# Crystals of space group R-3m that contain sulfur: calculated density, band gap and volume per atom

We calculated the density, band gap and volume per atom of 11 crystals of space group R-3m that contain sulfur with optB88-vdW in SIESTA, and the table collects the results.

```
crystal   density (g/cm³)  band gap (eV)  volume per atom (Å³)
RbLaS2                3.9          2.489                  30.8
RbYS2                 3.6          2.219                  27.2
Sn2SeS                5.3          0.000                  27.2
RbLuS2                5.1          2.160                  26.2
NaBiS2                5.0          1.471                  24.5
RbScS2                3.3          1.701                  24.3
In2S3                 4.6          0.349                  23.3
LiBiS2                5.3          1.370                  22.0
NbS2                  4.3          0.000                  20.1
Rh3Pb2S2              9.4          0.000                  19.9
LiTiS2                3.1          0.000                  16.1
```

- Crystals with a larger band gap mostly have a larger volume per atom as well.
- The tendency does not hold for RbScS2 and Sn2SeS. Although RbScS2 has the larger band gap, 1.701 eV compared with 0.000 eV, its volume per atom of 24.3 Å³ is smaller than the 27.2 Å³ of Sn2SeS.
- Of the crystals listed, 4 contain rubidium. Their mean band gap is 2.142 eV, compared with 0.456 eV for the others.